The table below lists the minimum direct gap, ionisation energy and electron affinity of 12 films with (10-10) faces, calculated with HSE06 in VASP. The geometries used here come from an earlier relaxation with r2SCAN.

| crystal | crystal structure | film | minimum direct gap (eV) | ionisation energy (eV) | electron affinity (eV) |
|---|---|---|---|---|---|
| SiC(10-10) | wurtzite | 16.0 Å, H-capped | 3.942 | 5.5 | 2.0 |
| Al5GaN6(10-10) | P31m | 14.1 Å | 4.230 | 6.6 | 2.4 |
| Li2SnF6(10-10) | P-31m | 8.7 Å | 7.945 | 10.6 | 2.7 |
| AlAs(10-10) | wurtzite | 3.5 Å | 3.349 | 6.2 | 2.8 |
| ScAl2GaO6(10-10) | P-3m1 | 10.9 Å | 4.042 | 7.1 | 3.0 |
| ZnHgS2(10-10) | P6_3mc | 3.4 Å | 2.361 | 6.0 | 3.7 |
| InSb(10-10) | wurtzite | 8.0 Å | 1.345 | 5.0 | 3.7 |
| MgTe(10-10) | NiAs type | 7.2 Å | 2.599 | 6.1 | 3.9 |
| CdS(10-10) | wurtzite | 10.7 Å | 2.456 | 6.5 | 4.1 |
| MgPb3S4(10-10) | R-3m | 5.8 Å | 1.300 | 5.2 | 4.2 |
| HgTe(10-10) | wurtzite | 15.9 Å | 0.738 | 5.3 | 4.5 |
| InN(10-10) | wurtzite | 12.3 Å | 0.876 | 5.7 | 4.8 |

Of all entries, InN(10-10) has the largest electron affinity (4.8 eV), while SiC(10-10) has the smallest (2.0 eV). As a rule, the electron affinity tends to be smaller where the minimum direct gap is larger.

Against the tendency, the electron affinity of Li2SnF6(10-10) is larger than that of SiC(10-10) (2.7 eV against 2.0 eV), even though Li2SnF6(10-10) has the larger minimum direct gap (7.945 eV against 3.942 eV). For the 3 entries that contain aluminium, the electron affinity averages 2.7 eV. The remaining entries average 3.7 eV.